Notes on crystals of two elements: maximum zone-centre phonon frequency without LO shift and mean nearest-neighbour distance

Each row is one of 14 crystals of two elements. The columns hold the maximum zone-centre phonon frequency without LO shift and mean nearest-neighbour distance. We calculated them in the unnamed code with HSE06.

```
crystal     structure  max. phonon at Γ, no LO shift (cm⁻¹)  mean nearest-neighbour distance (Å)
Ag3Pt          I4/mmm                                174.64                                 2.87
In2Cu          I4/mcm                                169.17                                 2.78
In2Cu          P4/mmm                                173.33                                 2.77
In2Rh    antifluorite                                162.79                                 2.74
Hf2Ni          I4/mcm                                207.97                                 2.70
VMo7           P4/mmm                                295.42                                 2.69
PtRh2            Immm                                186.56                                 2.69
Si3Sb4         P6_3/m                                357.00                                 2.61
V3W             Fm-3m                                281.79                                 2.61
Al2Ir           P-62m                                444.67                                 2.57
Ni4Mo            I4/m                                263.76                                 2.50
CrNi4            I4/m                                291.74                                 2.42
HgO2             Pa-3                                922.01                                 1.76
GeO2           P3_121                                971.54                                 1.74
```

The largest mean nearest-neighbour distance belongs to Ag3Pt (2.87 Å). The smallest mean nearest-neighbour distance belongs to GeO2 (1.74 Å). In most cases a larger mean nearest-neighbour distance goes with a lower maximum zone-centre phonon frequency without LO shift. The tendency does not always hold. For Ag3Pt the mean nearest-neighbour distance is 2.87 Å, for In2Rh it is 2.74 Å. The maximum zone-centre phonon frequency without LO shift of Ag3Pt is 174.64 cm⁻¹, which is higher than the 162.79 cm⁻¹ of In2Rh.